The table collects the calculated outward shift of the neighbours and defect formation energy of 14 point defects in crystals that contain silicon, obtained with PBE as implemented in VASP.

\begin{tabular}{lrrrr}
\hline
crystal & crystal structure & defect & mean outward shift of neighbours (Å) & defect formation energy (eV) \\
\hline
VCo2MoSi2 & P-4m2 & V-on-Mo antisite, cell of 24 atoms & -0.014 & -1.083 \\
Si7C3 & R3m & C vacancy (site 3 of 3), cell of 29 atoms & -0.243 & -0.875 \\
Si2GeC & P3m1 & C-on-Si antisite (next to 4 Ge), cell of 32 atoms & -0.251 & 0.528 \\
HfPtSi & Pnma & Pt-on-Si antisite, cell of 24 atoms & 0.046 & 1.244 \\
SiGeSn & P3m1 & Si vacancy (next to 3 Ge and 1 Sn), cell of 23 atoms & -0.007 & 1.585 \\
Ti2CoNiSi2 & Pmn2\_1 & Ni-on-Ti antisite (site 2 of 2), cell of 24 atoms & -0.022 & 1.688 \\
SiGe & Pmc2\_1 & Si vacancy (next to 2 Ge and 2 Si), cell of 23 atoms & -0.501 & 2.358 \\
CoNi3Si8 & Cmmm & Ni vacancy (site 2 of 2), cell of 23 atoms & -0.066 & 2.431 \\
NiSi & P2\_13 & Si-on-Ni antisite, cell of 32 atoms & 0.044 & 2.567 \\
Si2GeN4 & Pm & N vacancy (site 2 of 8), cell of 27 atoms & -0.086 & 3.895 \\
Si2GeO6 & C2 & O vacancy (site 2 of 3), cell of 35 atoms & -0.277 & 4.024 \\
Si5GeN8 & Pm & N vacancy (site 6 of 8), cell of 27 atoms & -0.103 & 5.242 \\
TiSiC2 & P3m1 & Ti vacancy (site 3 of 4), cell of 47 atoms & 0.096 & 7.184 \\
Si3N4 & P6\_3/m & N-on-Si antisite, cell of 28 atoms & -0.025 & 7.380 \\
\hline
\end{tabular}

Within this set, the outward shift of the neighbours cannot be inferred from the defect formation energy, as no clear trend connects the two. Values of the defect formation energy range from -1.083 eV for the V-on-Mo antisite in VCo2MoSi2 to 7.380 eV for the N-on-Si antisite in Si3N4.